**Crystals that contain tantalum and their calculated formation energy, volume per atom and density**

Calculations with SevenNet-0 in SevenNet 0.13.0 have given us the formation energy, volume per atom and density of 6 crystals that contain tantalum, which are set out in the table below. We list the mean atomic mass only for reference, since it follows from the chemical formula and not from the calculations.

```
crystal	structure	formation energy (eV/atom)	mean atomic mass (u)	volume per atom (Å³)	density (g/cm³)
Zr2TaGe2	P4/mbm	-0.68	101.7	18.6	9.07
Cs3TaNb2O9	Cmmm	-2.29	60.6	14.4	7.00
TaAlSn2O6	Fm-3m	-2.14	54.1	12.2	7.39
HfTaN2	C2	-1.40	96.9	11.3	14.24
TaNb4N5	R-3m	-0.92	62.3	11.2	9.27
Ti4TaN5	Immm	-1.66	44.2	9.9	7.43
```

Among these crystals, Zr2TaGe2 has the highest formation energy, at −0.68 eV/atom, while Cs3TaNb2O9 has the lowest, at −2.29 eV/atom. As the density becomes higher, the formation energy generally becomes higher as well, though a few crystals may depart from this pattern. The comparison between HfTaN2 and Zr2TaGe2 runs the other way. Although the density of HfTaN2 is higher, at 14.24 g/cm³ against 9.07 g/cm³, its formation energy is lower, at −1.40 eV/atom against −0.68 eV/atom.